Calculations with PBEsol in GPAW 26.7.0 provided the maximum zone-centre phonon frequency without LO shift and minimum optical phonon frequency of 9 crystals that contain iodine, which are listed in the table below. The mean atomic mass in the table is not a calculated result but follows directly from the chemical formula.

```
crystal                    mean atomic mass (u)  max. phonon at Γ, no LO shift (cm⁻¹)  min. optical phonon at Γ (cm⁻¹)
RbPbI3 (cubic perovskite)                 134.7                                  77.5                              -32
Tl2SiI5Br (I4mm)                          127.9                                 331.2                              -28
MgScTe2I (I-4m2)                           90.3                                 278.9                              -25
Cu2ICl (P3m1)                              72.4                                 240.9                               27
Cd2AsI (R3m)                              106.7                                 207.4                               29
SrCaSbI (P4/mmm)                           94.1                                 168.5                               41
KSr2AsI2 (P-6m2)                           90.5                                 176.3                               44
Rb2IBrO6 (Cm)                              47.4                                 772.7                               59
Co2IN (P-4m2)                              64.7                                 613.5                               69
```

Of all entries, Rb2IBrO6 shows the highest maximum zone-centre phonon frequency without LO shift and RbPbI3 the lowest, with values of 772.7 cm⁻¹ and 77.5 cm⁻¹. The mean atomic mass and the maximum zone-centre phonon frequency without LO shift tend to move in opposite directions: where the mean atomic mass is higher, the maximum zone-centre phonon frequency without LO shift is mostly lower. Tl2SiI5Br and KSr2AsI2 run against this tendency. Tl2SiI5Br has the higher mean atomic mass of the two (127.9 u and 90.5 u), while its maximum zone-centre phonon frequency without LO shift is higher (331.2 cm⁻¹ and 176.3 cm⁻¹). In the phonon table, negative frequencies denote imaginary modes. An imaginary mode shows that the structure is not stable in this form.